### Calculated density and Poisson's ratio of crystals of space group Im-3m

Here is what I got for 10 crystals of space group Im-3m. The table lists their density and Poisson's ratio, all calculated with PET-OMAD-S in UPET 0.3.1.

```
crystal    density (g/cm³)  Poisson's ratio
Ru3OsSi4              10.1            0.302
Y4CuIr3               10.6            0.363
Al4Ni3Rh               6.6            0.367
Mg4AuRh3               8.3            0.302
AlRu4Si3               8.6            0.293
Sr3CaPb12              9.7            0.319
Ti4Be3Ru               5.1            0.316
Sc4AgRh3               7.4            0.357
Sc4Cu3Ag               5.7            0.313
MgCd3Ag4               9.2            0.395
```

- MgCd3Ag4 has the highest Poisson's ratio in the table at 0.395, and AlRu4Si3 has the lowest Poisson's ratio at 0.293.
- In this set, the Poisson's ratio and the density don't seem to be connected in any obvious way.
- The mean Poisson's ratio is 0.304 among the 3 crystals that contain ruthenium, against 0.345 among those that don't.